Calculated volume per atom and minimum direct gap of crystals of three elements

The table lists the volume per atom and minimum direct gap of 10 crystals of three elements, calculated with rev-vdW-DF2 in VASP 6.6.1. The column for mean atomic mass is derived from the formula, not from the calculations.

| crystal | volume per atom (Å³) | minimum direct gap (eV) | mean atomic mass (u) |
|---|---|---|---|
| SnPbSe2 (Amm2) | 27.721 | 0.5 | 120.96 |
| Sn4SeS7 (P3m1) | 23.437 | 1.0 | 64.85 |
| Zr2PtS6 (P-31m) | 21.642 | 1.2 | 63.32 |
| GeSn3S8 (P2/m) | 22.193 | 0.9 | 57.10 |
| MgSn2O3 (P4mm) | 17.973 | 1.7 | 51.62 |
| Ca2BrN (R-3m) | 20.078 | 2.4 | 43.52 |
| Mg5CdS6 (Cmm2) | 20.356 | 0.5 | 35.52 |
| AlGa2N3 (Imm2) | 11.226 | 2.4 | 34.74 |
| MoH3F3 (R3m) | 8.362 | 2.9 | 22.28 |
| SiCO4 (Cmmm) | 7.580 | 2.1 | 17.35 |

The volume per atom mostly decreases as the minimum direct gap increases, so a larger minimum direct gap usually means a smaller volume per atom. Sn4SeS7 and Mg5CdS6 run against this tendency. Sn4SeS7 has the larger minimum direct gap of the two (1.0 eV against 0.5 eV), yet its volume per atom is larger (23.437 Å³ against 20.356 Å³). Separating the 4 crystals that contain sulfur from the rest gives mean minimum direct gap values of 0.9 eV and 2.0 eV, respectively.